Using GPAW and GLLB-SC, we calculated the band gap and effective hole mass of 13 crystals of space group P3m1, and the table that follows lists them for each crystal. Before these calculations, all structures were relaxed with a different method, PBE+D3(BJ).

| crystal | band gap (eV) | hole mass (mₑ) |
|---|---|---|
| CaClF | 8.58 | 2.80 |
| ZrPCl | 3.02 | 1.27 |
| W4Te3Se5 | 0.94 | 1.14 |
| HfSnS4 | 2.01 | 1.05 |
| ZrSnS4 | 1.92 | 1.01 |
| Sn4SeS7 | 2.11 | 0.92 |
| TiSnS4 | 1.05 | 0.82 |
| MgPbSeS | 0.89 | 0.47 |
| HfSnSe2S2 | 1.33 | 0.42 |
| ZrHfSeS3 | 1.16 | 0.37 |
| Hf2Se3S | 0.95 | 0.30 |
| TiSnSe2S2 | 0.55 | 0.26 |
| TiSn2SeS5 | 0.54 | 0.24 |

Of all the crystals here, CaClF has the largest band gap (8.58 eV), while TiSn2SeS5 has the smallest (0.54 eV). As a rule, though not without exceptions, the crystals whose effective hole mass is larger are also those whose band gap is larger. Contrary to this tendency, W4Te3Se5 has a larger effective hole mass than HfSnSe2S2 (1.14 mₑ against 0.42 mₑ), while its band gap is smaller (0.94 eV against 1.33 eV). In TiSnS4 1.05 eV, ZrSnS4 1.92 eV, HfSnS4 2.01 eV, where only one element changes down a group of the periodic table, each step brings a higher band gap.